## Mean nearest-neighbour distance, surface energy and work function of films that contain aluminium

The table below lists the mean nearest-neighbour distance, surface energy and work function of 10 films that contain aluminium, all calculated with PBE in GPAW.

```
crystal	crystal structure	film	mean nearest-neighbour distance (Å)	surface energy (J/m²)	work function (eV)
ZnAl(11-20)	R-3m	5.7 Å	2.658	0.808	4.29
BaAl4(100)	I4/mmm	4.6 Å	2.848	0.813	3.41
LiYAlSi2(100)	Imm2	8.1 Å	2.610	0.978	3.77
TaAl12(001)	Im-3	7.7 Å	2.722	1.026	4.17
TiAl4Cu(100)	P4/nmm	6.1 Å	2.532	1.088	4.28
ScZnAlPd(110)	F-43m	4.5 Å	2.632	1.163	3.86
Al2Cu(110)	antifluorite	10.2 Å	2.506	1.220	4.51
Al4CoRu(11-20)	R-3m	6.1 Å	2.436	1.440	4.40
TaAl(11-20)	WC type	5.9 Å	2.753	2.036	3.83
AlFe3(110)	Fm-3m	4.1 Å	2.433	2.096	4.66
```

The largest mean nearest-neighbour distance in the table belongs to BaAl4(100), at 2.848 Å, and the smallest mean nearest-neighbour distance to AlFe3(110), at 2.433 Å. Crystals with a larger mean nearest-neighbour distance tend to have a smaller work function. One pair that goes against it is TaAl12(001) and LiYAlSi2(100). Although TaAl12(001) has the larger mean nearest-neighbour distance, 2.722 Å compared with 2.610 Å, its work function of 4.17 eV is larger than the 3.77 eV of LiYAlSi2(100).